Overview of maximum atomic spin moment and gap between filled and empty levels in point defects in crystals that contain zirconium

Each of the 8 point defects in crystals that contain zirconium in the table was calculated with HSEsol in VASP, and the columns give the resulting maximum atomic spin moment and gap between filled and empty levels. Before these calculations, all structures had been relaxed with PBE.

| crystal | crystal structure | defect | max. spin moment of an atom (μB) | gap between filled and empty levels (eV) |
|---|---|---|---|---|
| Zr2BrN2Cl | – | V-doped, sheet, cell of 24 atoms | 0.998 | 2.1 |
| ZrTiPb2O6 | Pmm2 | N-doped, cell of 30 atoms | 0.541 | 1.4 |
| Zr3N4 | Fd-3m | 16.7% Al | 0.124 | 0.0 |
| ZrHfSi2O8 | I-4m2 | Si vacancy (site 2 of 2), cell of 35 atoms | 0.792 | 0.1 |
| ZrHf2S6 | – | S vacancy (next to 2 Hf and 1 Zr), sheet, cell of 26 atoms | 0.205 | 0.4 |
| ZrHfO4 | P2_1 | Cu-doped, cell of 24 atoms | 0.407 | 1.0 |
| Zr3HfO8 | I-42m | Nb-doped, cell of 24 atoms | 0.851 | 1.9 |
| ZrO2 | P4_2/nmc | Nb-doped, cell of 24 atoms | 0.769 | 1.5 |

Of all entries, V-doped Zr2BrN2Cl has the largest maximum atomic spin moment, 0.998 μB, and Zr3N4 with 16.7% Al the smallest, 0.124 μB. The maximum atomic spin moment generally follows the gap between filled and empty levels: a larger gap between filled and empty levels mostly comes with a larger maximum atomic spin moment. N-doped ZrTiPb2O6 has a larger gap between filled and empty levels than the Si vacancy in ZrHfSi2O8 (1.4 eV against 0.1 eV), yet its maximum atomic spin moment is smaller: 0.541 μB against 0.792 μB.